## Calculated formation energy, mean nearest-neighbour distance and density of states near the Fermi level of crystals that contain carbon

Here are 9 crystals that contain carbon with their formation energy, mean nearest-neighbour distance and density of states near the Fermi level. Every value was computed with r2SCAN, and the runs were done in VASP.

| crystal | formation energy (eV/atom) | mean nearest-neighbour distance (Å) | DOS within 0.2 eV of the Fermi level (states/eV per atom) |
|---|---|---|---|
| TaWC2 (Pmm2) | -0.228 | 2.216 | 0.596 |
| TiRuCN (P3m1) | -0.498 | 2.049 | 0.547 |
| TiNb2WC4 (P3m1) | -0.182 | 2.069 | 0.533 |
| NbVCN (P-6m2) | -0.839 | 2.046 | 0.513 |
| V6BC3 (Amm2) | -0.564 | 2.089 | 0.486 |
| HfVCN (R3m) | -1.209 | 2.152 | 0.439 |
| Nb5C2N3 (C2/m) | -1.010 | 2.187 | 0.410 |
| TaSiC2 (Pmm2) | 0.454 | 1.822 | 0.304 |
| Ge5C (I-4m2) | 0.405 | 2.271 | 0.064 |

Sorting by density of states near the Fermi level leaves the formation energy without a clear pattern.